The following bulk modulus and lattice parameter c of 7 crystals of space group I4_1md that contain nitrogen were calculated with UPET at the PET-OMat-S level.

\begin{tabular}{lrr}
\hline
crystal & bulk modulus (GPa) & c (Å) \\
\hline
NbN & 312 & 10.401 \\
TiNbCN & 269 & 8.846 \\
HfNbCN & 257 & 9.142 \\
ZrNbCN & 256 & 9.181 \\
TiWN & 230 & 8.295 \\
TiMoN & 203 & 8.426 \\
VMnN & 108 & 8.195 \\
\hline
\end{tabular}

Where the lattice parameter c is larger, the bulk modulus is mostly higher too. The tendency does not hold for ZrNbCN and TiNbCN. With a larger lattice parameter c (9.181 Å against 8.846 Å), ZrNbCN still has a lower bulk modulus (256 GPa against 269 GPa). Averaged over the 4 crystals that contain niobium, the bulk modulus is 274 GPa, compared with 180 GPa for the rest.